Effective hole mass and effective electron mass of crystals that contain tin

For 9 crystals that contain tin we computed the effective hole mass and effective electron mass with mBJ in VASP 6.6.1, and the results are collected in the table. We did not relax the structures with the same method. They had been relaxed with PBEsol before these calculations. The mean atomic mass in the table is not a result of the calculations but follows directly from the formula.

```
crystal	structure	hole mass (mₑ)	electron mass (mₑ)	mean atomic mass (u)
Mg3HfSn2O9	P4/mmm	1.808	0.4	42
Si2GeSnO8	P-1	1.628	0.4	31
Si2GeSnO8	Pm	1.721	0.4	31
LiSnNO	Pca2_1	1.243	0.4	39
SrZrSnPbO6	P4/mmm	1.681	0.5	60
ZrHfGeSnO8	Pm	2.086	0.5	49
Zr2GeSnO8	I-42m	2.362	0.6	42
TiSiSn2O8	I-4m2	6.668	0.6	37
SiGe2SnO8	C2	4.481	0.8	35
```

In the effective hole mass column the two ends are TiSiSn2O8 and LiSnNO: TiSiSn2O8 has the largest effective hole mass with 6.668 mₑ, and LiSnNO the smallest effective hole mass with 1.243 mₑ. Crystals with a larger effective hole mass tend to have a larger effective electron mass as well, though this is not a strict rule. The tendency does not hold for Mg3HfSn2O9 and SrZrSnPbO6. The effective hole mass of Mg3HfSn2O9 is larger, 1.808 mₑ compared with 1.681 mₑ, but its effective electron mass, 0.4 mₑ, is smaller than that of SrZrSnPbO6, 0.5 mₑ. The mean effective hole mass is 3.624 mₑ among the 4 crystals that contain silicon and 1.836 mₑ among the rest.